## Table of shear modulus, bulk modulus and density: crystals that contain tin

The table lists shear modulus, bulk modulus and density for 11 crystals that contain tin. All values were calculated with SevenNet-l3i5 in SevenNet.

```
crystal     structure  shear modulus (GPa)  bulk modulus (GPa)  density (g/cm³)
Ca9GeSn2O3      P-3m1                   33                  58             3.57
Mg2ZrSnO6      P4/mmm                   63                 159             4.34
Si3Sn2C          P321                   20                  64             4.42
Sr2ZrSnO6      P4/mmm                   86                 150             5.57
HfTiSn2O8        C2/m                   90                 190             6.72
SnPb3Te4        Pm-3m                   22                  39             7.45
Hf2SiSnO8        Pmmm                   97                 224             7.53
Hf2SiSnO8        Imm2                   93                 202             7.61
CaSnPb2        P4/mmm                    8                  37             8.01
Nb6InSn         P-4m2                   41                 157             8.63
Mn3Co3Sn2        P4mm                   69                  36             8.89
```

97 GPa for Hf2SiSnO8 (Pmmm) is the highest shear modulus listed. The lowest is 8 GPa, for CaSnPb2. Bulk modulus and shear modulus tend to rise together. A higher bulk modulus usually comes with a higher shear modulus. Si3Sn2C and Mn3Co3Sn2 go against this. Si3Sn2C has the higher bulk modulus (64 GPa against 36 GPa), yet its shear modulus is lower: 20 GPa against 69 GPa.

Whether every one of these crystals can be made is not shown by such calculations. Some are known only on paper.